# Formation energy, density of states near the Fermi level and lattice parameter a of crystals of space group I4/mmm

The table lists formation energy, density of states near the Fermi level and lattice parameter a for 8 crystals of space group I4/mmm, calculated with revPBE in SIESTA.

```
crystal	formation energy (eV/atom)	DOS within 0.2 eV of the Fermi level (states/eV per atom)	a (Å)
BaRu2P2	-0.964	0.35	4.093
LaPd2As2	-0.873	0.34	4.408
ZrCo2Si2	-0.758	0.55	3.768
BaRu2As2	-0.665	0.38	4.248
HfAu2	-0.528	0.55	3.568
Al2Mo	-0.085	0.95	3.251
Nb2W3	-0.045	0.53	3.235
BaRu2Bi2	-0.041	0.41	4.694
```

For the density of states near the Fermi level, the two ends of the table are LaPd2As2 at 0.34 states/eV per atom and Al2Mo at 0.95 states/eV per atom. Crystals with a higher density of states near the Fermi level mostly have a smaller lattice parameter a.

An exception appears with BaRu2Bi2 (density of states near the Fermi level 0.41 states/eV per atom, lattice parameter a 4.694 Å) and BaRu2P2 (density of states near the Fermi level 0.35 states/eV per atom, lattice parameter a 4.093 Å): the crystal with the higher density of states near the Fermi level, BaRu2Bi2, has the larger lattice parameter a. The 3 crystals that contain ruthenium have a mean density of states near the Fermi level of 0.38 states/eV per atom. The others average 0.58 states/eV per atom.